# The outward shift of the neighbours and maximum shift of a host atom of selected point defects in crystals that contain bismuth, as calculated

The table below collects the outward shift of the neighbours and maximum shift of a host atom for 9 point defects in crystals that contain bismuth. Every value comes from a MACE-MPA-0 calculation carried out in MACE 0.3.16.

```json
[
  {"crystal": "KBiS2", "crystal structure": "R-3m", "defect": "S vacancy, cell of 27 atoms", "mean outward shift of neighbours (Å)": 0.04, "max. shift of a host atom (Å)": 0.095},
  {"crystal": "AlFe2BiO6", "crystal structure": "R3", "defect": "Al-on-Fe antisite (site 1 of 2), cell of 40 atoms", "mean outward shift of neighbours (Å)": -0.10, "max. shift of a host atom (Å)": 0.137},
  {"crystal": "Au2Bi", "crystal structure": "cubic Laves", "defect": "Bi vacancy, cell of 23 atoms", "mean outward shift of neighbours (Å)": -0.05, "max. shift of a host atom (Å)": 0.156},
  {"crystal": "BiSbO4", "crystal structure": "Cmmm", "defect": "O vacancy (3-fold site), cell of 23 atoms", "mean outward shift of neighbours (Å)": -0.15, "max. shift of a host atom (Å)": 0.185},
  {"crystal": "InBi2SbTe6", "crystal structure": "–", "defect": "Te vacancy (site 6 of 6), sheet, cell of 19 atoms", "mean outward shift of neighbours (Å)": 0.02, "max. shift of a host atom (Å)": 0.197},
  {"crystal": "Si3Bi4O12", "crystal structure": "I-43d", "defect": "Si vacancy, cell of 37 atoms", "mean outward shift of neighbours (Å)": -0.01, "max. shift of a host atom (Å)": 0.263},
  {"crystal": "Li3BiO4", "crystal structure": "P2/c", "defect": "Li vacancy (site 2 of 3), cell of 31 atoms", "mean outward shift of neighbours (Å)": 0.13, "max. shift of a host atom (Å)": 0.281},
  {"crystal": "LaFeBi2O6", "crystal structure": "R3", "defect": "Fe-on-Bi antisite (site 1 of 2), cell of 30 atoms", "mean outward shift of neighbours (Å)": -0.22, "max. shift of a host atom (Å)": 0.309},
  {"crystal": "Li2BiAsO6", "crystal structure": "R3", "defect": "Li-on-As antisite, cell of 40 atoms", "mean outward shift of neighbours (Å)": 0.20, "max. shift of a host atom (Å)": 0.379}
]
```

Among the crystals listed, the largest outward shift of the neighbours belongs to the Li-on-As antisite in Li2BiAsO6 (0.20 Å) and the smallest outward shift of the neighbours to the Fe-on-Bi antisite in LaFeBi2O6 (-0.22 Å). There is no evident connection between the outward shift of the neighbours and the maximum shift of a host atom of the crystals listed here.